This section reports mean nearest-neighbour distance and surface energy of 7 films that contain niobium, computed with PET-OMAD-S+D3(BJ) in UPET 0.3.1.

| crystal | crystal structure | film | mean nearest-neighbour distance (Å) | surface energy (J/m²) |
|---|---|---|---|---|
| ScNbO4(100) | Pmn2_1 | 8.5 Å | 1.8935 | 1.528 |
| NbAs2(110) | C2/m | 6.2 Å | 2.5778 | 2.064 |
| LaNbO4(001) | I4_1/a | 8.6 Å | 1.9516 | 0.705 |
| YNbO4(010) | C2/c | 16.6 Å | 1.9335 | 1.666 |
| NbP(110) | I4_1md | 8.3 Å | 2.4524 | 3.254 |
| NbAs(110) | I4_1md | 6.1 Å | 2.5432 | 2.824 |
| NaNbSe2(11-20) | P6_3/mmc | 8.8 Å | 2.5931 | 1.520 |

At the upper end of the mean nearest-neighbour distance range is NaNbSe2(11-20) with 2.5931 Å. At the lower end is ScNbO4(100) with 1.8935 Å. In these data the surface energy is not a useful indicator of the mean nearest-neighbour distance. ScNbO4(100) (surface energy 1.528 J/m²) and NaNbSe2(11-20) (surface energy 1.520 J/m²) are nearly matched in surface energy. Their mean nearest-neighbour distances, 1.8935 Å and 2.5931 Å, are not.